### Single layers: calculated electron affinity, ionisation energy and minimum direct gap

The table below lists the electron affinity, ionisation energy and minimum direct gap of 8 single layers, as calculated with r2SCAN in VASP. The geometries were taken from an earlier relaxation with PBE+D3(BJ).

```
crystal   electron affinity (eV)  ionisation energy (eV)  minimum direct gap (eV)
Mg2H2O3                     0.61                     4.0                     3.42
BiSb3Te6                    4.11                     5.1                     1.06
Ta2ZnS4                     5.20                     5.6                     1.11
Pt5Se8S2                    4.42                     6.0                     1.57
GaSe                        3.59                     6.1                     2.61
Bi2TeSe2                    4.65                     6.2                     1.71
Ti2SeS3                     5.87                     6.5                     0.74
MgAl2H8                     2.79                     8.2                     5.49
```

At 5.49 eV, the minimum direct gap of MgAl2H8 is the largest in this set. That of Ti2SeS3, at 0.74 eV, is the smallest. The electron affinity tends to decrease as the minimum direct gap increases. Crystals whose minimum direct gap is larger mostly show a smaller electron affinity. One exception is Bi2TeSe2, compared with BiSb3Te6. Although the minimum direct gap of Bi2TeSe2 is larger (1.71 eV against 1.06 eV), its electron affinity (4.65 eV) is larger than that of BiSb3Te6 (4.11 eV). Averaged over the 3 crystals that contain sulfur, the minimum direct gap is 1.14 eV. For the others, the average is 2.86 eV.